This table gives computed elastic constant C44 and volume per atom for 19 crystals that contain tin. The calculations used PBEsol as implemented in CP2K 2026.2.

| crystal | structure | C44 (GPa) | volume per atom (Å³) |
|---|---|---|---|
| SnTe | R3m | 47.52 | 32.55 |
| Ge2SnPb | P-4m2 | 28.63 | 31.48 |
| BaSnPCl | R3m | 15.31 | 31.34 |
| SnSe | P4_2/mmc | 0.02 | 31.32 |
| GeSnTeSe | P4/mmm | 19.45 | 27.65 |
| SnPbPCl | R3m | 29.51 | 27.28 |
| SrPtSn3 | I4mm | 13.38 | 26.85 |
| Si3Sn | P-4m2 | 55.52 | 23.83 |
| SnSiO4 | F-43m | 36.37 | 22.74 |
| Si5Sn | P3m1 | 42.93 | 22.60 |
| Ca6SiSnN2 | Fm-3m | 44.97 | 22.45 |
| LiCdPdSn | F-43m | 51.57 | 17.73 |
| SnSO | P2_13 | 16.34 | 16.47 |
| Ba2ZrSnO6 | P4/mmm | 91.88 | 14.79 |
| Ni2AgSn | Heusler | 79.59 | 14.52 |
| ZnSnN2 | P3m1 | 48.32 | 13.98 |
| CaSnO3 | R-3 | 55.41 | 13.79 |
| Si3SnC4 | P-43m | 189.75 | 11.76 |
| ZnSnO3 | R32 | 49.34 | 11.75 |

Si3SnC4 has the highest elastic constant C44 in the table, at 189.75 GPa. SnSe has the lowest, at 0.02 GPa. We observe an inverse trend between the elastic constant C44 and the volume per atom. Exceptions may occur. SnTe and SnSO run against this trend. SnTe has the higher elastic constant C44 (47.52 GPa against 16.34 GPa). Yet its volume per atom is larger (32.55 Å³ against 16.47 Å³).